## Table of calculated surface energy and mean nearest-neighbour distance for films with (110) faces

We calculated the surface energy and mean nearest-neighbour distance of 15 films with (110) faces using LDA as implemented in Quantum ESPRESSO 7.5, and the results are collected in the following table.

| crystal | crystal structure | film | surface energy (J/m²) | mean nearest-neighbour distance (Å) |
|---|---|---|---|---|
| MnS(110) | rock salt | 8.5 Å | 1.0 | 2.3352 |
| LaSe(110) | rock salt | 6.3 Å | 1.1 | 2.9241 |
| LaAlGe(110) | I4_1md | 7.6 Å | 1.2 | 2.6622 |
| Sc2InN3(110) | I4/mmm | 6.7 Å | 1.3 | 2.1811 |
| ZrTi4N5(110) | I4/mmm | 8.5 Å | 1.6 | 2.0234 |
| HfSiO4(110) | I4_1/amd | 4.6 Å | 1.6 | 1.7148 |
| SiO2(110) | rutile | 8.8 Å | 1.7 | 1.7214 |
| HfTiN2(110) | P4/mmm | 6.5 Å | 1.8 | 2.1005 |
| Cu(110) | fcc | 7.5 Å | 2.1 | 2.4267 |
| TiMnCo2(110) | Heusler | 8.0 Å | 2.6 | 2.3808 |
| TiRu(110) | CsCl type | 6.4 Å | 3.0 | 2.5677 |
| MoB(110) | I4_1/amd | 6.5 Å | 3.2 | 1.9849 |
| Mo(110) | bcc | 15.4 Å | 3.3 | 2.6464 |
| MnFe2Ni(110) | P4/mmm | 3.4 Å | 3.5 | 2.3884 |
| WMo4(110) | I4/m | 9.9 Å | 3.6 | 2.6052 |

Comparing the mean nearest-neighbour distance with the surface energy, we find no clear trend in this table. A similar mean nearest-neighbour distance, 2.6622 Å for LaAlGe(110) and 2.6464 Å for Mo(110), does not imply a similar surface energy: the values are 1.2 J/m² and 3.3 J/m².